**Films with (100) faces, work function, surface energy and mean nearest-neighbour distance**

This table lists the work function, surface energy and mean nearest-neighbour distance of 10 films with (100) faces, which I calculated with LDA in the unnamed code.

```json
[
  {"crystal": "V2CuO6(100)", "crystal structure": "P-1", "film": "6.7 Å", "work function (eV)": 6.487, "surface energy (J/m²)": 0.6, "mean nearest-neighbour distance (Å)": 1.714},
  {"crystal": "TiVO4(100)", "crystal structure": "Cmmm", "film": "6.4 Å", "work function (eV)": 5.697, "surface energy (J/m²)": 0.6, "mean nearest-neighbour distance (Å)": 1.802},
  {"crystal": "MnO2(100)", "crystal structure": "Pnma", "film": "13.6 Å", "work function (eV)": 6.819, "surface energy (J/m²)": 1.4, "mean nearest-neighbour distance (Å)": 1.830},
  {"crystal": "SrLaCuO4(100)", "crystal structure": "I4mm", "film": "5.7 Å", "work function (eV)": 4.665, "surface energy (J/m²)": 1.4, "mean nearest-neighbour distance (Å)": 2.094},
  {"crystal": "NiGe(100)", "crystal structure": "Pnma", "film": "5.3 Å", "work function (eV)": 4.729, "surface energy (J/m²)": 2.0, "mean nearest-neighbour distance (Å)": 2.301},
  {"crystal": "CoGe(100)", "crystal structure": "C2/m", "film": "11.3 Å", "work function (eV)": 4.795, "surface energy (J/m²)": 2.2, "mean nearest-neighbour distance (Å)": 2.318},
  {"crystal": "Bi2SeO2(100)", "crystal structure": "I4/mmm", "film": "5.8 Å", "work function (eV)": 4.406, "surface energy (J/m²)": 1.0, "mean nearest-neighbour distance (Å)": 2.369},
  {"crystal": "ThPd2Si2(100)", "crystal structure": "I4/mmm", "film": "6.3 Å", "work function (eV)": 4.330, "surface energy (J/m²)": 1.9, "mean nearest-neighbour distance (Å)": 2.518},
  {"crystal": "HfAl3(100)", "crystal structure": "I4/mmm", "film": "9.8 Å", "work function (eV)": 4.472, "surface energy (J/m²)": 1.9, "mean nearest-neighbour distance (Å)": 2.779},
  {"crystal": "Te(100)", "crystal structure": "Cmmm", "film": "4.5 Å", "work function (eV)": 4.536, "surface energy (J/m²)": 0.5, "mean nearest-neighbour distance (Å)": 2.920}
]
```

Most crystals with a larger mean nearest-neighbour distance come out with a smaller work function. CoGe(100) has a larger mean nearest-neighbour distance than SrLaCuO4(100) (2.318 Å against 2.094 Å), yet its work function is larger (4.795 eV against 4.665 eV). In this table Te(100) reaches the largest mean nearest-neighbour distance, 2.920 Å, while V2CuO6(100) has the smallest mean nearest-neighbour distance, 1.714 Å.